**On the volume per atom and density of crystals of space group C2/m**

For 10 crystals of space group C2/m, the table gives the volume per atom and density. The values come from calculations with rev-vdW-DF2, carried out in CP2K 2026.2. Unlike the other columns, the mean atomic mass requires no calculation beyond the formula.

| crystal | mean atomic mass (u) | volume per atom (Å³) | density (g/cm³) |
|---|---|---|---|
| PbSe | 143.09 | 33.1 | 7.19 |
| PtMoTe4 | 133.57 | 27.0 | 8.23 |
| ZrHfSe4 | 97.60 | 25.5 | 6.37 |
| CdPbS2 | 95.93 | 24.1 | 6.62 |
| PtMoSe4 | 101.15 | 21.6 | 7.78 |
| PtMoS4 | 69.88 | 18.6 | 6.25 |
| LiInO | 45.92 | 17.0 | 4.48 |
| NbP2 | 51.62 | 16.1 | 5.31 |
| Hf4Nb3C7 | 76.91 | 11.9 | 10.75 |
| LiO8 | 14.99 | 10.4 | 2.41 |

On the whole, the crystals with the higher density are also those with the higher mean atomic mass. Hf4Nb3C7 and PbSe form an exception. The density of Hf4Nb3C7 (10.75 g/cm³) is higher than that of PbSe (7.19 g/cm³). Even so, the mean atomic mass of Hf4Nb3C7 (76.91 u) is lower than that of PbSe (143.09 u).

The lower density of PbSe compared with Hf4Nb3C7 comes from the room its atoms occupy. Its volume per atom is 33.1 Å³, against 11.9 Å³ for Hf4Nb3C7. This outweighs the heavier atoms of PbSe. Consider PtMoS4 6.25 g/cm³, PtMoSe4 7.78 g/cm³, PtMoTe4 8.23 g/cm³. These crystals differ in a single element from one group, and their density grows with every step down the group. Of all crystals in the table, Hf4Nb3C7 has the highest density, at 10.75 g/cm³. The lowest density belongs to LiO8, at 2.41 g/cm³.